We calculated the work function and density of states near the Fermi level of 6 films with (110) faces with LDA, using CP2K. The results are collected in the table. All calculations started from structures that had been relaxed with r2SCAN.

| crystal | crystal structure | film | work function (eV) | DOS within 0.2 eV of the Fermi level (states/eV per atom) |
|---|---|---|---|---|
| Al4GaCo5(110) | P4/mmm | 6.0 Å | 5.00 | 0.91 |
| InNi(110) | CsCl type | 6.6 Å | 4.69 | 0.66 |
| KHg2(110) | Imma | 8.6 Å | 3.11 | 0.39 |
| Sc5GeTe4(110) | I4/m | 12.9 Å | 3.63 | 0.68 |
| Sc5As4Se(110) | I4/m | 6.0 Å | 4.04 | 0.40 |
| TiSiGe(110) | F222 | 8.4 Å | 4.11 | 0.58 |

The highest density of states near the Fermi level in the table was found for Al4GaCo5(110), at 0.91 states/eV per atom. The lowest density of states near the Fermi level was that of KHg2(110), at 0.39 states/eV per atom. In most cases, the crystals with the larger work function also showed the higher density of states near the Fermi level. An exception to this was found in TiSiGe(110) compared with Sc5GeTe4(110): 4.11 eV against 3.63 eV for the work function, which is larger for TiSiGe(110), but 0.58 states/eV per atom against 0.68 states/eV per atom for the density of states near the Fermi level, which is lower for TiSiGe(110).